This table reports calculated lattice parameter a and density for 6 crystals of space group Cmme that contain oxygen. The calculations were made with PBE in GPAW 26.7.0. I obtained the mean atomic mass from the formula, not from the calculations.

\begin{tabular}{lrrr}
\hline
crystal & a (Å) & density (g/cm³) & mean atomic mass (u) \\
\hline
InCuO & 6.012 & 5.765 & 64.8 \\
InAgO & 6.375 & 6.398 & 79.6 \\
TlCuO & 6.561 & 7.503 & 94.6 \\
InHgO & 6.392 & 7.754 & 110.5 \\
InAuO & 6.389 & 8.426 & 109.3 \\
CuAuO & 6.239 & 9.599 & 92.2 \\
\hline
\end{tabular}

As a tendency, the mean atomic mass and the lattice parameter a rise together: the crystals whose mean atomic mass is higher are mostly those whose lattice parameter a is larger. InHgO does not fit this tendency: its mean atomic mass is higher than that of TlCuO (110.5 u against 94.6 u), yet its lattice parameter a is smaller (6.392 Å against 6.561 Å). Among these crystals, the lattice parameter a reaches its maximum of 6.561 Å for TlCuO and its minimum of 6.012 Å for InCuO.